## Comparing outward shift of the neighbours and maximum shift of a host atom among point defects in crystals that contain yttrium

The table below lists the outward shift of the neighbours and maximum shift of a host atom of 12 point defects in crystals that contain yttrium. All values were calculated with SevenNet-l3i5 in SevenNet.

```
crystal   crystal structure                                                   defect  mean outward shift of neighbours (Å)  max. shift of a host atom (Å)
YScB2O6                 R-3                              B vacancy, cell of 39 atoms                                 0.087                          0.474
YTaSi2O8                I-4                O vacancy (site 2 of 2), cell of 23 atoms                                -0.264                          0.272
LaLuY2O6               P3m1  O vacancy (next to 3 La, 6 O and 3 Y), cell of 29 atoms                                 0.011                          0.171
Y2TaNbO8                 C2                Y vacancy (site 1 of 2), cell of 23 atoms                                 0.178                          0.430
LaYO3                  P3m1                O vacancy (4-fold site), cell of 29 atoms                                -0.012                          0.082
La2LuYO6                 Pm               La vacancy (site 1 of 2), cell of 29 atoms                                 0.267                          0.823
YRh2            cubic Laves                             Rh vacancy, cell of 23 atoms                                -0.034                          0.034
Y2TeO6                  R-3                              Y vacancy, cell of 35 atoms                                 0.195                          0.293
LuYAl2O6               Imm2                      Lu-on-Al antisite, cell of 40 atoms                                 0.168                          0.224
Y3ScO6                   R3                O vacancy (site 1 of 2), cell of 29 atoms                                 0.037                          0.082
KYSO                   Pmm2                              K vacancy, cell of 31 atoms                                 0.108                          0.360
LuYB4C4                P4/m                       Y-on-Lu antisite, cell of 40 atoms                                 0.019                          0.025
```

Among these crystals, the outward shift of the neighbours is largest for the La vacancy in La2LuYO6 and smallest for the O vacancy in YTaSi2O8, with values of 0.267 Å and -0.264 Å respectively. There is a general tendency for the maximum shift of a host atom to be larger where the outward shift of the neighbours is larger. Not every crystal fits this picture. For the Y-on-Lu antisite in LuYB4C4 the outward shift of the neighbours is 0.019 Å, which is larger than the -0.264 Å of the O vacancy in YTaSi2O8, but for the O vacancy in YTaSi2O8 the maximum shift of a host atom is 0.272 Å, and that of the Y-on-Lu antisite in LuYB4C4, 0.025 Å, is smaller.